### Calculated density, band gap, bulk modulus and formation energy of crystals that contain sulfur

This page gathers density, band gap, bulk modulus and formation energy for 10 crystals that contain sulfur. None of these numbers are measured. They come from PBEsol calculations run in the unnamed plane-wave code.

```
crystal    structure  density (g/cm³)  band gap (eV)  bulk modulus (GPa)  formation energy (eV/atom)
Cu3AsSe3S        R3m             5.50           0.00                  75                       −0.15
VAgS3            R3c             4.75           0.00                  76                       −0.44
Nb4SeS3        P-6m2             7.21           0.00                 184                       −1.00
Ca3GeS          Pnma             2.78           0.63                  44                       −1.19
MgHg3SO3        P3m1             7.99           0.00                  81                       −0.58
BeCu3S4        P-43m             4.23           0.00                  97                       −0.43
Th4Se3SO4       I4mm             9.54           0.66                 134                       −3.01
Ca3GeS          Imma             2.71           0.59                  41                       −1.13
Ni2SeS         P-6m2             6.90           0.00                 148                       −0.32
ZnIn3Se3S      Pm-3m             6.34           0.00                  66                       −0.43
```

Among these crystals, Nb4SeS3 has the highest bulk modulus (184 GPa) and Ca3GeS (Imma) the lowest (41 GPa). Crystals with a higher bulk modulus tend to have a higher density as well, though not in every case. Not every pair follows this. For BeCu3S4 the bulk modulus is 97 GPa and the density is 4.23 g/cm³. For ZnIn3Se3S they are 66 GPa and 6.34 g/cm³. So the higher bulk modulus here comes with the lower density. Nb4SeS3 is also an exception when compared with Th4Se3SO4. Its bulk modulus is higher, 184 GPa compared with 134 GPa, while its density is lower, 7.21 g/cm³ compared with 9.54 g/cm³. Crystals that contain selenium (5 of them) have a mean bulk modulus of 121 GPa, whereas the other crystals average 68 GPa.